**Crystals that contain niobium: shear modulus and transverse speed of sound**

Listed are 9 crystals that contain niobium together with their shear modulus and transverse speed of sound. The numbers come from calculations with SevenNet-0, run in SevenNet.

| crystal | structure | shear modulus (GPa) | transverse speed of sound (km/s) |
|---|---|---|---|
| HfNbCl6 | Fm-3m | 15.81 | 2.18 |
| Nb6CoRh | P-4m2 | 48.24 | 2.34 |
| Nb6BiSb | Pm-3 | 51.82 | 2.32 |
| Nb3VO8 | Immm | 53.42 | 3.20 |
| TaNbIn2O8 | P2 | 56.11 | 2.84 |
| Nb2Cr2CN | P4mm | 72.37 | 3.06 |
| LuNbO4 | Cmmm | 72.58 | 3.22 |
| TaNb2C3 | Cm | 88.25 | 3.00 |
| TaNb3N4 | C2 | 145.81 | 3.88 |

The shear modulus mostly follows the transverse speed of sound. Crystals whose transverse speed of sound is higher generally show a higher shear modulus. The trend does not hold for Nb3VO8 compared with TaNb2C3. Although Nb3VO8 has the higher transverse speed of sound, 3.20 km/s against 3.00 km/s, its shear modulus of 53.42 GPa is lower than the 88.25 GPa of TaNb2C3. Of all entries, TaNb3N4 has the highest transverse speed of sound (3.88 km/s) and HfNbCl6 has the lowest transverse speed of sound (2.18 km/s). If you separate out the 3 crystals that contain tantalum, their mean transverse speed of sound comes to 3.24 km/s. The remaining crystals have a mean of 2.72 km/s.